### Computed maximum atomic spin moment and maximum gap near the Fermi level for a set of point defects in crystals that contain zirconium

For 12 point defects in crystals that contain zirconium, the maximum atomic spin moment and maximum gap near the Fermi level were calculated with HSE06@PBE, using GPAW, and are listed below. The geometries had been relaxed with PBEsol before the present calculations.

```json
[
  {"crystal": "ZrO2", "crystal structure": "P4_2/nmc", "defect": "Zr vacancy, cell of 23 atoms", "max. spin moment of an atom (μB)": 0.411, "max. gap near the Fermi level (eV)": 3.4},
  {"crystal": "ZrHfSi2O8", "crystal structure": "I-4m2", "defect": "B-doped, cell of 48 atoms", "max. spin moment of an atom (μB)": 0.126, "max. gap near the Fermi level (eV)": 5.7},
  {"crystal": "ZrGeO4", "crystal structure": "Cmmm", "defect": "Ge vacancy, cell of 23 atoms", "max. spin moment of an atom (μB)": 0.642, "max. gap near the Fermi level (eV)": 2.6},
  {"crystal": "Zr3HfO8", "crystal structure": "Amm2", "defect": "Zr vacancy (site 2 of 2), cell of 23 atoms", "max. spin moment of an atom (μB)": 0.419, "max. gap near the Fermi level (eV)": 3.3},
  {"crystal": "Zr2SiGeO8", "crystal structure": "I-4", "defect": "Ta-doped, cell of 24 atoms", "max. spin moment of an atom (μB)": 0.692, "max. gap near the Fermi level (eV)": 4.0},
  {"crystal": "Li4ZrO4", "crystal structure": "Cmcm", "defect": "6.25% N", "max. spin moment of an atom (μB)": 0.271, "max. gap near the Fermi level (eV)": 2.7},
  {"crystal": "Sr2Zr7O16", "crystal structure": "R-3", "defect": "H interstitial, cell of 26 atoms", "max. spin moment of an atom (μB)": 0.105, "max. gap near the Fermi level (eV)": 4.2},
  {"crystal": "ZrHf3O8", "crystal structure": "Pmm2", "defect": "6.25% N", "max. spin moment of an atom (μB)": 0.225, "max. gap near the Fermi level (eV)": 3.3},
  {"crystal": "Zr2WMoO10", "crystal structure": "Cm", "defect": "5% N", "max. spin moment of an atom (μB)": 0.220, "max. gap near the Fermi level (eV)": 1.8},
  {"crystal": "ZrHfO4", "crystal structure": "P-4m2", "defect": "25% Bi", "max. spin moment of an atom (μB)": 0.176, "max. gap near the Fermi level (eV)": 4.0},
  {"crystal": "BaZrB2O6", "crystal structure": "R-3", "defect": "Nb-doped, cell of 40 atoms", "max. spin moment of an atom (μB)": 0.708, "max. gap near the Fermi level (eV)": 4.0},
  {"crystal": "ZrHfGe2O8", "crystal structure": "I-4", "defect": "Ge vacancy (site 2 of 2), cell of 23 atoms", "max. spin moment of an atom (μB)": 0.424, "max. gap near the Fermi level (eV)": 3.6}
]
```

The maximum gap near the Fermi level is largest for B-doped ZrHfSi2O8, at 5.7 eV, and smallest for Zr2WMoO10 with 5% N, at 1.8 eV. In this set, the maximum atomic spin moment does not follow the maximum gap near the Fermi level in any clear way.